For 8 crystals of space group I4mm, the volume per atom and formation energy were calculated with PBEsol in VASP and are given below. The mean atomic mass follows directly from the composition and is not a calculated quantity.

```
crystal         volume per atom (Å³)  formation energy (eV/atom)  mean atomic mass (u)
BaIn2SiGe                     25.334                       −0.28                 93.54
La4Al12CuAgAu2                20.178                       −0.57                 72.24
HfMoO5                        18.970                       −2.53                 50.63
CeGaNi2As                     16.054                       −0.71                 80.43
Ca3HfSnO7                     13.552                       −2.83                 44.12
MnCoPd                        12.507                        0.10                 73.43
Sc4AlIn2N7                    11.280                       −1.26                 38.18
Ti3NbMoN5                      9.691                       −1.48                 40.25
```

A larger volume per atom mostly goes with a higher mean atomic mass. Compare La4Al12CuAgAu2 and CeGaNi2As: volume per atom 20.178 Å³ and 16.054 Å³, mean atomic mass 72.24 u and 80.43 u. Despite the larger volume per atom, La4Al12CuAgAu2 has the lower mean atomic mass. The volume per atom ranges from 9.691 Å³ for Ti3NbMoN5 to 25.334 Å³ for BaIn2SiGe.